### Calculated mean nearest-neighbour distance and surface energy of films with (010) faces that contain sulfur

The following table holds calculated mean nearest-neighbour distance and surface energy for 17 films with (010) faces that contain sulfur. LAMMPS was used with Stillinger-Weber for all of them.

| crystal | crystal structure | film | mean nearest-neighbour distance (Å) | surface energy (J/m²) |
|---|---|---|---|---|
| Zn2Cd3S5(010) | Cm | 7.9 Å | 2.415 | 1.002 |
| Zn4TeSeS2(010) | Cm | 10.1 Å | 2.410 | 0.932 |
| ZnCd2SeS2(010) | Imm2 | 18.2 Å | 2.439 | 0.929 |
| Zn2CdSe2S(010) | Cm | 8.1 Å | 2.424 | 0.929 |
| Cd5HgS6(010) | Cm | 12.6 Å | 2.527 | 0.918 |
| Cd3SeS2(010) | Imm2 | 12.6 Å | 2.541 | 0.896 |
| Zn3TeSeS(010) | Cm | 8.2 Å | 2.429 | 0.893 |
| Zn5Te2SeS2(010) | Imm2 | 8.2 Å | 2.458 | 0.872 |
| ZnCd2Se2S(010) | Cm | 8.4 Å | 2.455 | 0.871 |
| Zn2SeS(010) | Pmc2_1 | 13.4 Å | 2.385 | 0.857 |
| Zn3Te2S(010) | Cm | 6.3 Å | 2.472 | 0.840 |
| ZnCdSeS(010) | Pmc2_1 | 21.1 Å | 2.444 | 0.816 |
| Cd3TeSeS(010) | Imm2 | 8.8 Å | 2.609 | 0.722 |
| Cd3Se2S(010) | Cmc2_1 | 11.0 Å | 2.560 | 0.713 |
| ZnCd2Te2S(010) | Cm | 8.8 Å | 2.521 | 0.705 |
| Cd2SeS(010) | Pmc2_1 | 14.6 Å | 2.552 | 0.700 |
| Hg4TeSeS2(010) | Cm | 10.8 Å | 2.582 | 0.522 |

The surface energy ranges from 0.522 J/m² for Hg4TeSeS2(010) to 1.002 J/m² for Zn2Cd3S5(010). The surface energy and the mean nearest-neighbour distance tend to move in opposite directions. There may be exceptions. Not every pair follows the trend. For Cd3SeS2(010), the surface energy is 0.896 J/m² and the mean nearest-neighbour distance is 2.541 Å. For ZnCdSeS(010), they are 0.816 J/m² and 2.444 Å. So Cd3SeS2(010) has the higher surface energy but the larger mean nearest-neighbour distance. Compare ZnCd2SeS2(010) with Zn2SeS(010). The surface energy is 0.929 J/m² for ZnCd2SeS2(010) and 0.857 J/m² for Zn2SeS(010). ZnCd2SeS2(010) thus has the higher surface energy. Its mean nearest-neighbour distance is nevertheless larger, with 2.439 Å versus 2.385 Å. This is another exception. The mean surface energy is 0.877 J/m² for the 11 crystals that contain zinc. It is 0.745 J/m² for the others.